**Formation energy, density of states near the Fermi level and density of crystals of four elements, calculated values**

For this sheet I ran PBEsol calculations in VASP on 7 crystals of four elements. The table gives the resulting formation energy, density of states near the Fermi level and density.

```
crystal            formation energy (eV/atom)  DOS within 0.2 eV of the Fermi level (states/eV per atom)  density (g/cm³)
La2HgSi2Pb (Imm2)                      -0.475                                                        0.4              8.1
MgScTaAs (Pmmn)                        -0.095                                                        0.7              6.7
HfTa2SiC4 (P3m1)                       -0.024                                                        0.2              9.5
InNi2CuSb (P3m1)                       -0.149                                                        0.4              8.9
CoNi2Cu2Rh (Pmm2)                       0.098                                                        1.3              9.9
ZrTi2TaSi4 (Pm)                        -0.795                                                        0.4              6.5
RbKCu2F6 (Fm-3m)                       -2.099                                                        0.3              4.6
```

The density is highest for CoNi2Cu2Rh, with 9.9 g/cm³, and lowest for RbKCu2F6, with 4.6 g/cm³. Crystals with a higher density mostly have a higher formation energy as well. I note an exception in La2HgSi2Pb and MgScTaAs: La2HgSi2Pb has the higher density (8.1 g/cm³, against 6.7 g/cm³ for MgScTaAs), while its formation energy of -0.475 eV/atom is lower than the -0.095 eV/atom of MgScTaAs.